# Computed elastic constant C44 and elastic constant C13 for crystals of three elements

Runs in Quantum ESPRESSO with PBEsol gave the elastic constant C44 and elastic constant C13 of the 14 crystals of three elements listed in the table.

```
crystal	structure	C44 (GPa)	C13 (GPa)
K5ICl4	R-3m	13.9	14
CaAl2Se4	I-4	16.7	21
CaCd2Sb2	P-3m1	14.7	26
AlIn3As4	P3m1	22.2	29
ZnAl2Se4	I-4	36.5	34
BPO4	I-4	62.1	44
Al3Sb2As	I-4m2	40.3	44
Al2SbAs	P-4m2	42.7	46
SrCu2Se2	I4/mmm	14.6	49
Hg2SeS	P4/mmm	21.7	58
Zr2CN	P4/mmm	164.1	109
Al2CoRu	P4/mmm	135.8	145
Nb6C5N	P-31m	92.6	194
NbCo2Ir	P4/mmm	203.6	198
```

NbCo2Ir came out with the highest elastic constant C13 (198 GPa), while K5ICl4 had the lowest elastic constant C13 (14 GPa). The table showed a tendency for the elastic constant C44 to be higher in crystals whose elastic constant C13 was higher. One case ran the other way: SrCu2Se2, with the higher elastic constant C13 (49 GPa against 29 GPa for AlIn3As4), had an elastic constant C44 of 14.6 GPa, lower than the 22.2 GPa of AlIn3As4.